### Crystals with the Heusler structure: lattice parameter a and maximum zone-centre phonon frequency without LO shift

The table below lists the lattice parameter a and maximum zone-centre phonon frequency without LO shift of 15 crystals with the Heusler structure, all of which I calculated with r2SCAN in VASP.

| crystal | a (Å) | max. phonon at Γ, no LO shift (cm⁻¹) |
|---|---|---|
| MgIr2Si | 5.98 | 382 |
| AlGaCo2 | 5.66 | 348 |
| TiAlRu2 | 6.06 | 330 |
| MgSc2Al | 6.93 | 288 |
| ScGaPt2 | 6.37 | 246 |
| CaCdPt2 | 6.71 | 232 |
| Mg2CdAg | 6.75 | 225 |
| Mg2AuAs | 6.66 | 220 |
| MnNi2Hg | 6.05 | 220 |
| ScPt2Sn | 6.58 | 210 |
| Ca2AuAs | 7.23 | 190 |
| YCdAu2 | 6.93 | 153 |
| Sr2AuAs | 7.62 | 127 |
| Ba2AuAs | 7.98 | 103 |
| Ba2AgSb | 8.32 | 92 |

On the whole, the maximum zone-centre phonon frequency without LO shift is lower where the lattice parameter a is larger. The maximum zone-centre phonon frequency without LO shift of MgSc2Al is higher than that of MnNi2Hg (288 cm⁻¹ against 220 cm⁻¹), even though MgSc2Al has the larger lattice parameter a (6.93 Å against 6.05 Å). I compared the 3 crystals that contain aluminium with the remainder. Their mean maximum zone-centre phonon frequency without LO shift is 322 cm⁻¹, that of the others 200 cm⁻¹.